Calculations with rev-vdW-DF2 in Quantum ESPRESSO give the densities of states near the Fermi level listed below for 12 crystals that contain cobalt. The column of mean atomic mass requires no calculation, as it is determined by the formula.

```
crystal            DOS within 0.2 eV of the Fermi level (states/eV per atom)  mean atomic mass (u)
CoTe2 (Pnnm)                                                           0.914                   105
CoNiAsI (P3m1)                                                         0.851                    80
Co2SeSO (P-6m2)                                                        0.806                    49
CoTe2 (P6_3/mmc)                                                       0.761                   105
CoSbS3 (P4mm)                                                          0.732                    55
CoMoSe2S2 (Cm)                                                         0.681                    63
CoPS3 (P4mm)                                                           0.677                    37
CoAgO4 (Amm2)                                                          0.672                    38
CoAuSb4 (C2/m)                                                         0.570                   124
CoAuAs4 (C2/m)                                                         0.530                    93
CoTe2 (CdI2 type)                                                      0.527                   105
CoPS3 (C2/m)                                                           0.418                    37
```

The density of states near the Fermi level is highest for CoTe2 (Pnnm), at 0.914 states/eV per atom, and lowest for CoPS3 (C2/m), at 0.418 states/eV per atom. The density of states near the Fermi level and the mean atomic mass show no clear relation in this table.